## Calculated electron affinity and minimum direct gap of films that contain cadmium

With GPAW, the electron affinity and minimum direct gap were computed at the PBE level for 10 films that contain cadmium, which are collected in the following table. Relaxed structures from r2SCAN served as input for the calculations reported here.

| crystal | crystal structure | film | electron affinity (eV) | minimum direct gap (eV) |
|---|---|---|---|---|
| ZnCdSe2(11-20) | P3m1 | 10.3 Å | 4.10 | 1.61 |
| CdSiBi2(110) | I-42d | 4.6 Å | 3.94 | 0.45 |
| Cd2PI(11-20) | P3m1 | 6.5 Å | 3.81 | 1.45 |
| CdHgS2(100) | Pmn2_1 | 4.2 Å | 3.86 | 2.03 |
| Cd2Sn3O8(110) | C2/m | 10.9 Å | 5.63 | 1.01 |
| CdO(110) | zinc blende | 10.8 Å | 5.20 | 0.45 |
| CsCdBr3(10-10) | P6_3/mmc | 19.8 Å | 2.71 | 3.03 |
| HgCdTe2(11-20) | R3m | 9.4 Å | 4.02 | 1.04 |
| MgCd2Te2Se(010) | Cm | 6.7 Å | 3.71 | 1.84 |
| ZnCdTe2(11-20) | P3m1 | 6.6 Å | 3.43 | 2.00 |

In general, a larger electron affinity goes with a smaller minimum direct gap in this table, although the relation does not hold for every pair. An exception to this tendency is ZnCdSe2(11-20): its electron affinity is larger than that of CdSiBi2(110) (4.10 eV against 3.94 eV), yet its minimum direct gap is larger (1.61 eV against 0.45 eV).